**Band gap and shortest interatomic distance in crystals of space group R-3m from calculations**

For 10 crystals of space group R-3m, the band gap and shortest interatomic distance were calculated with PBEsol. The calculations were done in the unnamed plane-wave code. The table shows the results. With PBEsol, calculated band gaps usually come out smaller than measured values.

| crystal | band gap (eV) | shortest distance (Å) |
|---|---|---|
| TlBiS2 | 0.1 | 2.83 |
| Bi | 0.0 | 3.06 |
| CoCuTe2 | 0.0 | 2.56 |
| Hf2Al4C5 | 0.0 | 1.94 |
| K2Sn2O3 | 1.0 | 2.04 |
| Zr3N4 | 1.0 | 2.04 |
| P | 0.0 | 2.31 |
| As | 0.0 | 2.52 |
| Cd | 0.0 | 3.02 |
| CoPtO2 | 0.0 | 1.89 |

The largest shortest interatomic distance in the table belongs to Bi (3.06 Å). The smallest shortest interatomic distance belongs to CoPtO2 (1.89 Å). Knowing the shortest interatomic distance of a crystal in this table does not help much to guess its band gap.